Calculated shear modulus and mean nearest-neighbour distance for crystals of space group Cmmm

The table below lists the shear modulus and mean nearest-neighbour distance of 14 crystals of space group Cmmm. All values were calculated with PET-OMAD-S in UPET 0.3.1.

| crystal | shear modulus (GPa) | mean nearest-neighbour distance (Å) |
|---|---|---|
| Rb6BrCl5 | 10.8 | 3.3757 |
| Au7Pd | 25.7 | 2.8379 |
| Mg4TeSeS2 | 40.5 | 2.6929 |
| TiAl3 | 54.7 | 2.7269 |
| Al4RuMo | 57.3 | 2.6233 |
| NbBiO4 | 60.0 | 2.0376 |
| YVAl6 | 62.8 | 2.7350 |
| Ti4Al3Si | 64.9 | 2.7508 |
| TiMo3 | 67.6 | 2.6892 |
| VMo3 | 83.2 | 2.6242 |
| ScZrCo4Si4 | 100.3 | 2.3496 |
| TaMo3C4 | 136.2 | 2.1766 |
| VWSi4 | 151.9 | 2.5595 |
| Sc7AlN8 | 160.6 | 2.1839 |

When the crystals were compared, those with a higher shear modulus mostly had a smaller mean nearest-neighbour distance. The trend was broken by VMo3 and NbBiO4: although the shear modulus of VMo3 (83.2 GPa) was higher than that of NbBiO4 (60.0 GPa), its mean nearest-neighbour distance (2.6242 Å) was larger than that of NbBiO4 (2.0376 Å).